Results for crystals of space group R-3m: Fermi velocity, density and mean nearest-neighbour distance

The table below lists the Fermi velocity, density and mean nearest-neighbour distance of 9 crystals of space group R-3m, as calculated with SCAN in VASP 6.6.1.

| crystal | mean Fermi velocity (×10⁵ m/s) | density (g/cm³) | mean nearest-neighbour distance (Å) |
|---|---|---|---|
| RhRu | 5.8 | 12.715 | 2.63 |
| AlSb | 14.1 | 5.556 | 3.08 |
| Sc2GeSe | 5.6 | 4.820 | 2.72 |
| CoPt | 4.7 | 16.257 | 2.62 |
| Ru | 5.7 | 12.512 | 2.62 |
| SiSn | 4.6 | 4.543 | 2.55 |
| GaPb | 13.0 | 8.954 | 3.19 |
| InPb | 13.0 | 9.289 | 3.43 |
| TlPb | 11.7 | 11.397 | 3.48 |

As a rule, though not without exceptions, the crystals with the larger mean nearest-neighbour distance are also those with the higher Fermi velocity. The tendency is not followed by TlPb and AlSb. Here TlPb has the larger mean nearest-neighbour distance, 3.48 Å compared with 3.08 Å, while its Fermi velocity of 11.7 ×10⁵ m/s is lower than the value of 14.1 ×10⁵ m/s for AlSb. Separating the 3 crystals that contain lead from the rest gives mean Fermi velocities of 12.6 ×10⁵ m/s and 6.8 ×10⁵ m/s, respectively. Of the crystals in the table, AlSb has the highest Fermi velocity, at 14.1 ×10⁵ m/s, and SiSn has the lowest, at 4.6 ×10⁵ m/s.